# Calculated distance to the site's neighbours and change in volume per atom for point defects in crystals that contain nitrogen

The table below lists the distance to the site's neighbours and change in volume per atom of 15 point defects in crystals that contain nitrogen, calculated with SevenNet-l3i5 in SevenNet 0.13.0.

```
crystal   crystal structure                      defect  mean distance to neighbours (Å)  change in volume (%)
AlGa5N6                  R3   C-doped, cell of 48 atoms                             1.94                  0.49
HfTi2N3                P2/m   O-doped, cell of 24 atoms                             2.26                  0.57
Si3N4                P6_3/m                    8.33% Nb                             1.96                  3.72
ScAlN2                 P3m1   C-doped, cell of 36 atoms                             2.12                  0.46
Y2ScInN4                R3m                       25% C                             2.40                  1.35
ScN             zinc blende                    6.25% Mg                             2.15                 −0.67
TiN               rock salt  Mn-doped, cell of 32 atoms                             2.14                 −0.18
AlGaPN                 P3m1                    11.1% Pb                             2.58                  2.85
SiGeSnN4                 Pm  Bi-doped, cell of 28 atoms                             2.15                  5.18
GaAlN2                 P3m1                    12.5% Sn                             2.09                  2.51
ZrTiCN               P4/mmm  Mo-doped, cell of 32 atoms                             2.26                 −0.18
Sc3InN4                Fmmm   C-doped, cell of 32 atoms                             2.28                  0.35
Nb3VC2N2               P3m1                    12.5% Cl                             2.35                  2.09
TiCrN2               P4/mmm                      25% Mo                             2.15                  1.79
Ge2SiN4              P2_1/m  Ga-doped, cell of 28 atoms                             1.91                  1.48
```

The distance to the site's neighbours and the change in volume per atom vary largely independently of each other across the table. Bi-doped SiGeSnN4 has the largest change in volume per atom in the table, at 5.18 %, and ScN with 6.25% Mg the smallest, at −0.67 %. On average, the change in volume per atom comes to 3.46 % for the 3 crystals that contain silicon and to 0.95 % for the remaining ones.